# Summary of minimum direct gap, density and mean nearest-neighbour distance for crystals of space group C2/m

The following table gives the minimum direct gap, density and mean nearest-neighbour distance of 17 crystals of space group C2/m, as calculated in VASP 6.6.1 with HSE06.

| crystal | minimum direct gap (eV) | density (g/cm³) | mean nearest-neighbour distance (Å) |
|---|---|---|---|
| LaAlAu2O4 | 2.5 | 8.65 | 1.9972 |
| LaScAu2O4 | 3.4 | 8.05 | 2.0700 |
| CdPb4Te5 | 1.4 | 7.90 | 3.1590 |
| ZnPb4Te5 | 1.1 | 7.79 | 3.0002 |
| SnPb5Te6 | 0.9 | 7.78 | 3.2195 |
| ZrHf2TiO8 | 4.2 | 7.24 | 2.0077 |
| Sr2AgAuO4 | 3.1 | 7.18 | 2.1595 |
| Ba2LaTaO6 | 5.2 | 7.13 | 2.1756 |
| SnPb5S6 | 0.6 | 7.11 | 2.9463 |
| In2Ge2O7 | 3.9 | 5.66 | 1.8111 |
| Mg2SiGeO6 | 5.7 | 4.75 | 1.8665 |
| Sc5GaN6 | 2.4 | 4.73 | 2.2188 |
| Mg2TiGeO6 | 4.1 | 4.70 | 1.9372 |
| Nb2O5 | 4.5 | 4.55 | 1.8434 |
| Mg2HgC3N6 | 3.0 | 4.29 | 1.4876 |
| V2Zn2O7 | 4.2 | 4.14 | 1.7490 |
| Li2LaAlO4 | 4.6 | 3.99 | 1.8948 |

Of the crystals in the table, LaAlAu2O4 has the highest density, at 8.65 g/cm³, and Li2LaAlO4 has the lowest, at 3.99 g/cm³. The density and the mean nearest-neighbour distance mostly move in the same direction. A crystal with a higher density usually also has a larger mean nearest-neighbour distance. Compare LaAlAu2O4 and SnPb5S6: the density is higher for LaAlAu2O4 (8.65 g/cm³ as opposed to 7.11 g/cm³), yet the mean nearest-neighbour distance of LaAlAu2O4 is smaller, at 1.9972 Å against 2.9463 Å. Another exception is ZrHf2TiO8 compared with Sc5GaN6. The density of ZrHf2TiO8 is higher, at 7.24 g/cm³ versus 4.73 g/cm³, but its mean nearest-neighbour distance (2.0077 Å) is smaller than that of Sc5GaN6 (2.2188 Å). The mean density is 7.96 g/cm³ for the 3 crystals that contain gold, and 5.84 g/cm³ for all the others. Two crystals with nearly equal density are Ba2LaTaO6 (7.13 g/cm³) and SnPb5S6 (7.11 g/cm³). Their mean nearest-neighbour distance still differs clearly: 2.1756 Å for Ba2LaTaO6, 2.9463 Å for SnPb5S6.

The calculations do not establish that every crystal here can be made, and a few exist only on paper.